# Maximum zone-centre phonon frequency without LO shift and band gap of crystals of two elements

For 6 crystals of two elements, the maximum zone-centre phonon frequency without LO shift and band gap were calculated with PBE+D3(BJ), using GPAW 26.7.0. The results are given in the following table.

```
crystal  structure  max. phonon at Γ, no LO shift (cm⁻¹)  band gap (eV)
RhTe2    CdI2 type                                   196           0.00
HgS       wurtzite                                   282           0.00
VTe2     CdI2 type                                   292           0.00
AuCl      P4_2/ncm                                   336           1.76
HfF4          P2/c                                   557           6.37
BeBr2         Ibam                                   593           5.34
```

The maximum zone-centre phonon frequency without LO shift and the band gap tended to rise together: where the maximum zone-centre phonon frequency without LO shift was higher, the band gap was usually larger as well. A comparison of BeBr2 and HfF4 gave a contrary result: BeBr2 had a higher maximum zone-centre phonon frequency without LO shift (593 cm⁻¹, against 557 cm⁻¹ for HfF4), but its band gap was smaller (5.34 eV, against 6.37 eV).